This entry collects the volume per atom and maximum zone-centre phonon frequency without LO shift of 13 crystals that contain tin. The values are results of PET-OMat-S calculations performed with UPET. It should be understood that the mean atomic mass follows from the formula and is not a calculated result.

```
crystal      structure  mean atomic mass (u)  volume per atom (Å³)  max. phonon at Γ, no LO shift (cm⁻¹)
SiGeSn3            R3m                  91.4                 30.47                                   350
SnSb         rock salt                 120.2                 29.50                                    70
Ge2SnTe2Se       P-3m1                  99.7                 27.35                                   153
AgSn2         fluorite                 115.1                 26.12                                   110
Cu2ZnSnS4        I-42m                  54.9                 20.33                                   326
InAg6Sn          Fm-3m                 110.1                 19.21                                   145
SrSnBi2O6        Fm-3m                  72.0                 16.70                                   556
Ni2CuAuSn2       P-3m1                 102.6                 15.66                                   188
Cu3Pd3Sn2          R3m                  93.4                 15.58                                   195
Ti2V2Si3Sn          Pm                  50.1                 15.49                                   460
FeOs2Sn        Heusler                 138.8                 15.32                                   204
CoCu4AgSn2         R3m                  82.3                 15.01                                   196
Al2Fe6Si3Sn       P3m1                  49.3                 14.16                                   438
```

The values of maximum zone-centre phonon frequency without LO shift lie between 70 cm⁻¹, found for SnSb, and 556 cm⁻¹, found for SrSnBi2O6. The mean atomic mass generally decreases as the maximum zone-centre phonon frequency without LO shift increases. Where the maximum zone-centre phonon frequency without LO shift is higher, the mean atomic mass is for the most part lower. Compare FeOs2Sn and Ge2SnTe2Se: the maximum zone-centre phonon frequency without LO shift is higher for FeOs2Sn (204 cm⁻¹ against 153 cm⁻¹), whereas the mean atomic mass of FeOs2Sn is higher (138.8 u against 99.7 u). This does not follow the tendency. The 3 crystals that contain silicon have a mean maximum zone-centre phonon frequency without LO shift of 416 cm⁻¹, while the remaining crystals have a mean of 214 cm⁻¹.